For this exercise we took 6 point defects in crystals that contain nitrogen and calculated their maximum atomic spin moment and maximum gap near the Fermi level with r2SCAN, using VASP 6.6.1. The results are in the table. Before these calculations, the crystal structures had been relaxed with PBEsol.

<table>
<tr><th>crystal</th><th>crystal structure</th><th>defect</th><th>max. spin moment of an atom (μB)</th><th>max. gap near the Fermi level (eV)</th></tr>
<tr><td>NiCN2</td><td>Cmcm</td><td>C-on-N antisite, cell of 32 atoms</td><td>1.423</td><td>0.60</td></tr>
<tr><td>GaAlN2</td><td>Cm</td><td>Ga vacancy (site 1 of 3), cell of 23 atoms</td><td>0.549</td><td>1.42</td></tr>
<tr><td>Si3Ge3N8</td><td>Pm</td><td>Ge vacancy (site 1 of 3), cell of 27 atoms</td><td>0.658</td><td>2.54</td></tr>
<tr><td>AlN</td><td>Cmc2_1</td><td>12.5% Cd, +3% biaxial strain in the (10-10) plane</td><td>0.224</td><td>2.94</td></tr>
<tr><td>Si3N4</td><td>P6_3/m</td><td>far pair of C dopants, cell of 28 atoms</td><td>0.389</td><td>2.94</td></tr>
<tr><td>Sr2BBrN2</td><td>R-3m</td><td>N vacancy, cell of 23 atoms</td><td>0.093</td><td>3.10</td></tr>
</table>

Next we compared the maximum atomic spin moment with the maximum gap near the Fermi level. Crystals with a larger maximum atomic spin moment mostly had a smaller maximum gap near the Fermi level, though not in every case. The trend breaks for the Ge vacancy in Si3Ge3N8 and the Ga vacancy in GaAlN2. Although the maximum atomic spin moment of the Ge vacancy in Si3Ge3N8 is larger (0.658 μB, compared with 0.549 μB for the Ga vacancy in GaAlN2), the maximum gap near the Fermi level of the Ge vacancy in Si3Ge3N8 is larger (2.54 eV, compared with 1.42 eV).